The volume per atom, band gap and lattice parameter b given here for 10 crystals of space group Pm that contain nitrogen are calculated values, obtained with PBE in SIESTA.

```
crystal     volume per atom (Å³)  band gap (eV)   b (Å)
CrMo3CN3                   9.795            0.0  2.8554
Al2BAsN4                   9.872            1.3  2.8979
Ta3Nb3C4N2                12.056            0.0  2.9621
Ge2SiN4                   12.203            2.3  3.0654
Hf3Si3N8                  13.464            2.1  3.2060
Ga3InN4                   12.921            0.8  3.3126
In8Sb3N5                  24.311            0.0  3.7677
Ga4AsP2N                  19.277            0.0  3.8010
Al4SbAs2N                 21.053            0.0  3.8789
Ga4SbAs2N                 22.067            0.0  3.9606
```

Among the crystals listed, In8Sb3N5 has the largest volume per atom, at 24.311 Å³, and CrMo3CN3 the smallest, at 9.795 Å³. As a rule, crystals whose volume per atom is larger also have a larger lattice parameter b. The tendency is not followed by In8Sb3N5 and Al4SbAs2N. Although the volume per atom of In8Sb3N5 is larger (24.311 Å³ against 21.053 Å³), its lattice parameter b is smaller than that of Al4SbAs2N (3.7677 Å against 3.8789 Å). Crystals that contain antimony, 3 in number, average 22.477 Å³ in volume per atom, while the remaining crystals average 12.798 Å³. Band gaps calculated with PBE are usually smaller than measured ones.